Point defects in crystals that contain fluorine: substitution energy, change in volume per atom and maximum gap near the Fermi level

Below are substitution energy, change in volume per atom and maximum gap near the Fermi level of 9 point defects in crystals that contain fluorine. The values come from PBE calculations run in VASP.

```
crystal    crystal structure                      defect  substitution energy (eV)  change in volume (%)  max. gap near the Fermi level (eV)
KAuF4                 I4/mcm  Se-doped, cell of 24 atoms                      3.41                 6.437                                 0.5
LiAgF2                 I-42d  Cd-doped, cell of 32 atoms                      2.89                 3.964                                 1.0
InF3                    R-3c  Sn-doped, cell of 32 atoms                      1.05                 2.066                                 3.3
MgF2                    Imma  Bi-doped, cell of 24 atoms                      5.87                 3.925                                 3.9
BaSrCl2F2               Imma   S-doped, cell of 24 atoms                      3.25                 0.457                                 4.0
CaCdF4                P4/mmm  Na-doped, cell of 24 atoms                      1.34                 0.282                                 4.6
KNaTiF6                F-43m  Rb-doped, cell of 36 atoms                      0.00                 0.985                                 4.8
CaMgF4                I4_1md  Al-doped, cell of 24 atoms                      4.44                -3.070                                 5.9
SrMgF4                Cmc2_1  Li-doped, cell of 24 atoms                      5.31                -0.665                                 6.8
```

Crystals with a larger change in volume per atom mostly have a smaller maximum gap near the Fermi level. The tendency does not hold for Bi-doped MgF2 and Sn-doped InF3. Despite a larger change in volume per atom (3.925 % against 2.066 %), Bi-doped MgF2 has a larger maximum gap near the Fermi level, 3.9 eV against 3.3 eV. Compare Cd-doped LiAgF2 and Bi-doped MgF2: change in volume per atom nearly equal at 3.964 % and 3.925 %, maximum gap near the Fermi level well apart at 1.0 eV and 3.9 eV. Defects are neutral, and the pure elements serve as the source and sink for exchanged atoms.